**Crystals that contain zinc: mean nearest-neighbour distance, density of states near the Fermi level and formation energy**

This table gives calculated mean nearest-neighbour distance, density of states near the Fermi level and formation energy for 16 crystals that contain zinc. The method is PBEsol, and the calculations were done in CP2K 2026.2.

| crystal | structure | mean nearest-neighbour distance (Å) | DOS within 0.2 eV of the Fermi level (states/eV per atom) | formation energy (eV/atom) |
|---|---|---|---|---|
| MgZnSn | half-Heusler | 2.80 | 0.3 | −0.072 |
| HfZn2Ga | P4/mmm | 2.79 | 0.3 | −0.413 |
| Sr3ZnO | Pm-3m | 2.79 | 0.9 | −1.095 |
| Mg2ZnPd | P4/mmm | 2.78 | 0.3 | −0.384 |
| ZnSnSe2 | R-3m | 2.77 | 0.2 | −0.388 |
| ZnIn2Pd | Pmm2 | 2.76 | 0.3 | −0.168 |
| LiZnSn2 | P-3m1 | 2.76 | 0.3 | −0.110 |
| ZrZn2 | cubic Laves | 2.73 | 1.2 | −0.319 |
| ZnHgSe2 | R-3m | 2.70 | 0.4 | −0.223 |
| ZnAgRe2 | P4/mmm | 2.61 | 0.8 | 0.606 |
| Ba2ZnWS6 | Fm-3m | 2.59 | 0.2 | −1.149 |
| Zn2Pt | antifluorite | 2.55 | 0.3 | −0.267 |
| Mg2ZnAs2 | I4/mmm | 2.50 | 0.2 | −0.220 |
| ZnNi2Ge | Heusler | 2.50 | 0.5 | −0.235 |
| Zn2Ni6C | Fm-3m | 2.01 | 0.2 | −0.215 |
| ZnWO3 | R-3c | 2.00 | 0.4 | −1.605 |

Among these crystals, MgZnSn has the largest mean nearest-neighbour distance (2.80 Å) and ZnWO3 the smallest mean nearest-neighbour distance (2.00 Å). No clear trend links the densities of states near the Fermi level to the mean nearest-neighbour distances in these data. Sr3ZnO and LiZnSn2 have nearly the same mean nearest-neighbour distance, 2.79 Å and 2.76 Å, but clearly different densities of states near the Fermi level: 0.9 states/eV per atom and 0.3 states/eV per atom.